Using the unnamed code at the r2SCAN+SOC level, we have calculated the density of states near the Fermi level and change in volume per atom of 12 point defects in crystals that contain vanadium, and the table below sets them side by side.

| crystal | crystal structure | defect | DOS within 0.4 eV of the Fermi level (states/eV per atom) | change in volume (%) |
|---|---|---|---|---|
| VRu | CsCl type | Ti-doped, cell of 32 atoms | 1.5 | 0.5 |
| V3Ge | Pm-3n | Sb-doped, cell of 32 atoms | 1.1 | 1.4 |
| VAl3 | I4/mmm | 20% Ta | 0.2 | 1.8 |
| VIr3 | Cu3Au type | Ti-doped, cell of 32 atoms | 0.6 | 0.4 |
| VB2 | P6/mmm | Hf-doped, cell of 24 atoms | 0.4 | 3.8 |
| VIr | P4/mmm | Pt-doped, cell of 32 atoms | 1.0 | 0.2 |
| ZrV2 | cubic Laves | 25% Hf | 1.7 | 0.0 |
| VMoB4 | Pmmm | Ti-doped, cell of 24 atoms | 0.4 | 0.9 |
| V3Si | Pm-3n | As-doped, cell of 32 atoms | 1.1 | 0.3 |
| VCo2WSi2 | Pmc2_1 | 25% Ni | 0.7 | 0.4 |
| VSiC2 | P3m1 | 25% Bi | 0.2 | 14.4 |
| TaV2 | cubic Laves | W-doped, cell of 24 atoms | 1.2 | −0.7 |

In most cases, a crystal with a larger change in volume per atom has a lower density of states near the Fermi level, though this should be read as a tendency rather than a strict rule. Ti-doped VRu is one case that doesn't fit. Its change in volume per atom of 0.5 % is larger than the 0.2 % of Pt-doped VIr. Its density of states near the Fermi level of 1.5 states/eV per atom is higher than the 1.0 states/eV per atom of Pt-doped VIr. A further exception appears when we compare Sb-doped V3Ge with Ti-doped VIr3. Although Sb-doped V3Ge has a larger change in volume per atom than Ti-doped VIr3, 1.4 % as opposed to 0.4 %, its density of states near the Fermi level is higher, at 1.1 states/eV per atom compared with 0.6 states/eV per atom. The 3 crystals that contain silicon have a mean change in volume per atom of 5.0 %, while the remaining ones average 0.9 %. In the table, VSiC2 with 25% Bi has the largest change in volume per atom and W-doped TaV2 the smallest, with values of 14.4 % and −0.7 % respectively.